Calculated values of the maximum zone-centre phonon frequency without LO shift and minimum direct gap for 15 crystals that contain silicon are summarized below. The calculations used GFN1-xTB as implemented in tblite.

```json
[
  {"crystal": "Si5SnC6", "structure": "R3", "max. phonon at Γ, no LO shift (cm⁻¹)": 785.3, "minimum direct gap (eV)": 2.97},
  {"crystal": "Si4SnC5", "structure": "I-4", "max. phonon at Γ, no LO shift (cm⁻¹)": 784.1, "minimum direct gap (eV)": 2.38},
  {"crystal": "Si5PbN8", "structure": "Pm", "max. phonon at Γ, no LO shift (cm⁻¹)": 967.8, "minimum direct gap (eV)": 2.15},
  {"crystal": "Si3SnC4", "structure": "P-43m", "max. phonon at Γ, no LO shift (cm⁻¹)": 726.7, "minimum direct gap (eV)": 2.10},
  {"crystal": "Si5PbC6", "structure": "Cm", "max. phonon at Γ, no LO shift (cm⁻¹)": 853.5, "minimum direct gap (eV)": 1.86},
  {"crystal": "TiSi4GeN8", "structure": "I-4", "max. phonon at Γ, no LO shift (cm⁻¹)": 798.6, "minimum direct gap (eV)": 1.42},
  {"crystal": "HfSi4C5", "structure": "R3m", "max. phonon at Γ, no LO shift (cm⁻¹)": 853.8, "minimum direct gap (eV)": 1.38},
  {"crystal": "TiSi5N8", "structure": "I-4", "max. phonon at Γ, no LO shift (cm⁻¹)": 795.6, "minimum direct gap (eV)": 1.37},
  {"crystal": "TiSi3C4", "structure": "R3m", "max. phonon at Γ, no LO shift (cm⁻¹)": 790.8, "minimum direct gap (eV)": 0.99},
  {"crystal": "SiGe2", "structure": "C2/m", "max. phonon at Γ, no LO shift (cm⁻¹)": 384.8, "minimum direct gap (eV)": 0.75},
  {"crystal": "SiGe3", "structure": "R3m", "max. phonon at Γ, no LO shift (cm⁻¹)": 321.6, "minimum direct gap (eV)": 0.54},
  {"crystal": "Si3Ge5", "structure": "P-43m", "max. phonon at Γ, no LO shift (cm⁻¹)": 326.7, "minimum direct gap (eV)": 0.33},
  {"crystal": "Si5Ge6Sn", "structure": "Pmm2", "max. phonon at Γ, no LO shift (cm⁻¹)": 345.6, "minimum direct gap (eV)": 0.30},
  {"crystal": "SiGe3", "structure": "P-4m2", "max. phonon at Γ, no LO shift (cm⁻¹)": 318.5, "minimum direct gap (eV)": 0.27},
  {"crystal": "SiGe", "structure": "Pmma", "max. phonon at Γ, no LO shift (cm⁻¹)": 433.0, "minimum direct gap (eV)": 0.27}
]
```

- In general, the minimum direct gap is larger where the maximum zone-centre phonon frequency without LO shift is higher, with some exceptions.
- Compared with Si5SnC6, HfSi4C5 has a higher maximum zone-centre phonon frequency without LO shift (853.8 cm⁻¹ versus 785.3 cm⁻¹) but a minimum direct gap that is smaller (1.38 eV versus 2.97 eV), contrary to the general tendency.
- Averaged over the 7 crystals that contain germanium, the minimum direct gap is 0.55 eV. For the remaining crystals, the average is 1.90 eV.
- With almost equal maximum zone-centre phonon frequencies without LO shift (784.1 cm⁻¹ for Si4SnC5, 790.8 cm⁻¹ for TiSi3C4), the two crystals still differ distinctly in minimum direct gap: 2.38 eV against 0.99 eV.